### Crystals that contain magnesium: minimum direct gap and mean nearest-neighbour distance

For 10 crystals that contain magnesium, the minimum direct gap and mean nearest-neighbour distance were calculated with r2SCAN+D3(BJ)-ATM in the unnamed plane-wave code and are given in the table.

\begin{tabular}{lrrr}
\hline
crystal & structure & minimum direct gap (eV) & mean nearest-neighbour distance (Å) \\
\hline
MgGeN2 & Pna2\_1 & 3.401 & 1.9062 \\
MgZn3O4 & P3m1 & 1.694 & 1.9656 \\
MgZn2Cd3O6 & P31m & 0.769 & 2.0130 \\
Mg3Zn2O5 & I4/mmm & 4.000 & 2.0958 \\
NaMgF3 & cubic perovskite & 7.565 & 2.0984 \\
Mg2VGaP4 & I-4 & 0.746 & 2.3406 \\
MgCdS2 & I-42d & 2.754 & 2.4627 \\
MgGeSb2 & I-42d & 0.763 & 2.6846 \\
MgSe & rock salt & 3.554 & 2.7222 \\
Mg2Sn & antifluorite & 2.081 & 2.9132 \\
\hline
\end{tabular}

Mean nearest-neighbour distance does not follow minimum direct gap in any clear way across these crystals. Of all entries, Mg2Sn has the largest mean nearest-neighbour distance, at 2.9132 Å, and MgGeN2 the smallest, at 1.9062 Å. Nearly equal minimum direct gap does not mean nearly equal mean nearest-neighbour distance. For MgZn2Cd3O6 and MgGeSb2 the minimum direct gap is 0.769 eV and 0.763 eV, the mean nearest-neighbour distance 2.0130 Å and 2.6846 Å.